**Crystals of space group R3m, calculated minimum direct gap and mean nearest-neighbour distance**

Table lists 11 crystals of space group R3m with minimum direct gap and mean nearest-neighbour distance, calculated with r2SCAN+D3(BJ)-ATM in the unnamed plane-wave code. Note on mean atomic mass: derived from the formula only.

| crystal | minimum direct gap (eV) | mean nearest-neighbour distance (Å) | mean atomic mass (u) |
|---|---|---|---|
| CuHClF | 1.5 | 1.54 | 29.8 |
| Al2GaIn2N5 | 1.1 | 1.94 | 42.3 |
| RbKNb2O6 | 2.8 | 2.07 | 40.6 |
| YSc2In2N5 | 2.1 | 2.29 | 47.8 |
| Al2GaIn2P5 | 1.5 | 2.39 | 50.8 |
| Al2GaIn2As5 | 0.7 | 2.48 | 72.8 |
| ZnCdSe2 | 1.2 | 2.49 | 83.9 |
| GaInSe2 | 0.9 | 2.56 | 85.6 |
| Zn5Te4Se | 1.2 | 2.58 | 91.6 |
| InSe | 0.8 | 2.65 | 96.9 |
| Al2GaIn2Sb5 | 0.3 | 2.69 | 96.2 |

Range of minimum direct gap: from 0.3 eV for Al2GaIn2Sb5 to 2.8 eV for RbKNb2O6. In most rows a higher mean atomic mass goes with a smaller minimum direct gap. Counterexample: mean atomic mass of Zn5Te4Se is higher than that of Al2GaIn2As5 (91.6 u, 72.8 u), yet the minimum direct gap of Zn5Te4Se is larger (1.2 eV, 0.7 eV). Crystals that contain gallium: 5, mean minimum direct gap 0.9 eV. All others: mean 1.6 eV.